## Calculated change in volume per atom and maximum gap near the Fermi level for a set of point defects in crystals that contain platinum

We report change in volume per atom and maximum gap near the Fermi level of 13 point defects in crystals that contain platinum, all computed with r2SCAN using VASP.

| crystal | crystal structure | defect | change in volume (%) | max. gap near the Fermi level (eV) |
|---|---|---|---|---|
| Cs2PtI6 | Fm-3m | 12.5% Ba | -3.21 | 0.7 |
| Na2PtH6 | Fm-3m | Li-doped, cell of 36 atoms | -2.47 | 3.9 |
| ThPtSn | half-Heusler | Zr-doped, cell of 24 atoms | -2.12 | 0.9 |
| PtP2 | Pa-3 | Co-doped, cell of 24 atoms | -1.94 | 1.2 |
| YPtSb | half-Heusler | 25% Ge | -1.66 | 0.5 |
| K2PtC2 | P-3m1 | Cu-doped, cell of 30 atoms | -0.28 | 0.8 |
| PtS | P4_2/mmc | 12.5% P | 0.09 | 0.5 |
| Rb2PtCl4 | P4/mmm | Pd-doped, cell of 28 atoms | 0.14 | 1.7 |
| Cs2PtBr6 | Fm-3m | In-doped, cell of 36 atoms | 0.23 | 1.5 |
| ZrPtSn | half-Heusler | Pb-doped, cell of 48 atoms | 0.25 | 1.1 |
| ScPtSb | half-Heusler | Au-doped, cell of 24 atoms | 1.09 | 0.6 |
| TiPtGe | half-Heusler | Lu-doped, cell of 24 atoms | 2.36 | 0.9 |
| Ca6PtO8 | Fm-3m | S-doped, cell of 60 atoms | 2.52 | 2.2 |

Here the change in volume per atom does not follow the maximum gap near the Fermi level in any evident way.